# Data on density of states near the Fermi level and bulk modulus for crystals of two elements

For 8 crystals of two elements, the density of states near the Fermi level and bulk modulus were calculated with PBE using VASP 6.6.1 and are given below.

```
crystal    structure  DOS within 0.2 eV of the Fermi level (states/eV per atom)  bulk modulus (GPa)
W2Ge          I4/mmm                                                       0.84               228.7
AlAg          P4/mmm                                                       0.39                87.2
TlSe     zinc blende                                                       0.68                25.7
InSb       rock salt                                                       0.67                47.7
Li3In     Cu3Au type                                                       0.44                23.6
NbW2          I4/mmm                                                       0.41               256.0
Cd3Mo     Cu3Au type                                                       0.52               103.4
Au7Pd          Fm-3m                                                       0.30               142.8
```

The highest density of states near the Fermi level belongs to W2Ge (0.84 states/eV per atom), the lowest to Au7Pd (0.30 states/eV per atom). The bulk modulus and the density of states near the Fermi level show no clear relation in this table.